# Volume per atom, shear modulus and bulk modulus for a set of crystals of space group I-42m

The table lists the volume per atom, shear modulus and bulk modulus of 8 crystals of space group I-42m, calculated with PET-OMAD-S+D3(BJ) in UPET.

| crystal | volume per atom (Å³) | shear modulus (GPa) | bulk modulus (GPa) |
|---|---|---|---|
| Mg2AlAgS4 | 21.0 | 19 | 67.4 |
| InCd2CuSe4 | 25.2 | 17 | 61.2 |
| LiInCd2Se4 | 25.9 | 13 | 44.6 |
| InCd2AgSe4 | 26.8 | 14 | 56.8 |
| In4GeP2Te | 27.7 | 22 | 54.8 |
| NaInCd2Se4 | 28.1 | 9 | 44.5 |
| In4GeSb2Te | 32.2 | 17 | 45.9 |
| In4GeBi2Te | 33.7 | 13 | 40.8 |

The bulk modulus mostly decreases as the volume per atom increases, so a larger volume per atom usually means a lower bulk modulus. In4GeP2Te and LiInCd2Se4 run against this tendency. In4GeP2Te has the larger volume per atom of the two (27.7 Å³ against 25.9 Å³), yet its bulk modulus is higher (54.8 GPa against 44.6 GPa). The volume per atom is largest for In4GeBi2Te and smallest for Mg2AlAgS4. Separating the 3 crystals that contain germanium from the rest gives mean volume per atom values of 31.2 Å³ and 25.4 Å³, respectively.